Summary of maximum zone-centre phonon frequency without LO shift, Young's modulus and formation energy across crystals that contain niobium

Below are maximum zone-centre phonon frequency without LO shift, Young's modulus and formation energy of 8 crystals that contain niobium. All values come from PET-OMat-S calculations run in UPET.

| crystal | max. phonon at Γ, no LO shift (cm⁻¹) | Young's modulus (GPa) | formation energy (eV/atom) |
|---|---|---|---|
| Ta2NbC3 (Immm) | 609 | 439 | −0.6046 |
| TiNbC2 (P4/mmm) | 596 | 428 | −0.7277 |
| ZrNb3C2N2 (P3m1) | 690 | 344 | −0.9101 |
| Hf3Ti2NbN6 (Amm2) | 678 | 336 | −1.6131 |
| Nb2MoSi6 (Immm) | 372 | 315 | −0.4507 |
| Ta3NbC2 (P3m1) | 632 | 278 | −0.6038 |
| Nb3Al5 (Pmmm) | 352 | 175 | −0.3363 |
| NbMo (Cmm2) | 235 | 156 | −0.0470 |

Crystals with a higher formation energy mostly have a lower Young's modulus. Ta2NbC3 and Hf3Ti2NbN6 run against this: Ta2NbC3 has the higher formation energy (−0.6046 eV/atom against −1.6131 eV/atom), yet its Young's modulus is higher, 439 GPa against 336 GPa.